**Calculated density and lattice parameter a for crystals of space group P321 that contain sulfur**

Let's look at 6 crystals of space group P321 that contain sulfur. We use VASP with PBEsol to calculate their density and lattice parameter a, and the table sums them up. We work out the mean atomic mass from the formula, so it isn't a result of the calculations.

| crystal | density (g/cm³) | a (Å) | mean atomic mass (u) |
|---|---|---|---|
| Ta5NbFe2S12 | 7.796 | 5.6668 | 74.70 |
| Ta5NbCo2S12 | 7.789 | 5.6708 | 75.01 |
| Ta5NbMn2S12 | 7.750 | 5.6749 | 74.61 |
| Ta3Nb3Co2S12 | 6.881 | 5.6757 | 66.21 |
| TaNb5Co2S12 | 5.971 | 5.6800 | 57.40 |
| Ta5NbV2S12 | 7.262 | 5.7010 | 74.21 |

If we compare any two crystals, the one with the larger lattice parameter a most often has the lower density. Not every pair follows it. Ta5NbV2S12 has a lattice parameter a of 5.7010 Å and Ta3Nb3Co2S12 one of 5.6757 Å, but the density of Ta5NbV2S12 is 7.262 g/cm³, which is higher than the 6.881 g/cm³ of Ta3Nb3Co2S12.